Calculations with r2SCAN, run in VASP, supplied the lattice parameter c, density, mean nearest-neighbour distance and bulk modulus of the 15 crystals with the wurtzite structure collected in the table below.

| crystal | c (Å) | density (g/cm³) | mean nearest-neighbour distance (Å) | bulk modulus (GPa) |
|---|---|---|---|---|
| VN | 5.46 | 5.1 | 1.860 | 245.67 |
| SiC | 5.05 | 3.2 | 1.883 | 228.30 |
| TaN | 6.10 | 12.5 | 1.966 | 264.17 |
| MgO | 5.02 | 2.9 | 1.968 | 124.18 |
| PaN | 6.54 | 11.0 | 2.213 | 137.40 |
| PdS | 6.88 | 6.0 | 2.332 | 88.80 |
| AlP | 6.35 | 2.3 | 2.367 | 90.77 |
| MgS | 6.44 | 2.1 | 2.446 | 60.89 |
| BeTe | 6.59 | 5.0 | 2.449 | 59.48 |
| GaAs | 6.59 | 5.3 | 2.451 | 72.73 |
| AlAs | 6.59 | 3.7 | 2.455 | 76.35 |
| InP | 6.84 | 4.7 | 2.554 | 68.10 |
| InAs | 7.08 | 5.5 | 2.643 | 57.08 |
| CdSe | 7.08 | 5.5 | 2.657 | 52.00 |
| HgSe | 7.16 | 7.8 | 2.681 | 49.67 |

In most cases, the crystals with the larger mean nearest-neighbour distance turn out to be the ones with the lower bulk modulus. AlAs and MgS go against the tendency: AlAs has the larger mean nearest-neighbour distance of the two (2.455 Å against 2.446 Å), while its bulk modulus is higher (76.35 GPa against 60.89 GPa). The same kind of departure appears for InP and BeTe. Here InP is the crystal with the larger mean nearest-neighbour distance, at 2.554 Å rather than 2.449 Å, but its bulk modulus, 68.10 GPa, is higher than the 59.48 GPa of BeTe. HgSe has the lowest bulk modulus in the table (49.67 GPa), and TaN the highest (264.17 GPa).